## Net spin moment per atom and surface energy of films that contain oxygen

For 7 films that contain oxygen, the net spin moment per atom and surface energy given below were obtained from LDA calculations carried out in the unnamed plane-wave code.

| crystal | crystal structure | film | net moment per atom (μB) | surface energy (J/m²) |
|---|---|---|---|---|
| MnO2(100) | Pnma | 13.6 Å | 1.0 | 1.36 |
| TiVO4(010) | Cmmm | 6.4 Å | 0.2 | 0.56 |
| Li2FeNiO4(100) | I-4m2 | 5.9 Å | 0.4 | 0.83 |
| NaFeO2(11-20) | R-3m | 8.6 Å | 0.4 | 1.36 |
| TiAlO3(11-20) | R3c | 4.9 Å | 0.2 | 1.67 |
| MnMoO4(001) | P2/c | 4.7 Å | 0.7 | 1.32 |
| CdNiO2(11-20) | P3m1 | 6.5 Å | 0.5 | 0.68 |

Within this set, the surface energy gives no useful indication of the net spin moment per atom. The surface energy ranges from 0.56 J/m² for TiVO4(010) to 1.67 J/m² for TiAlO3(11-20).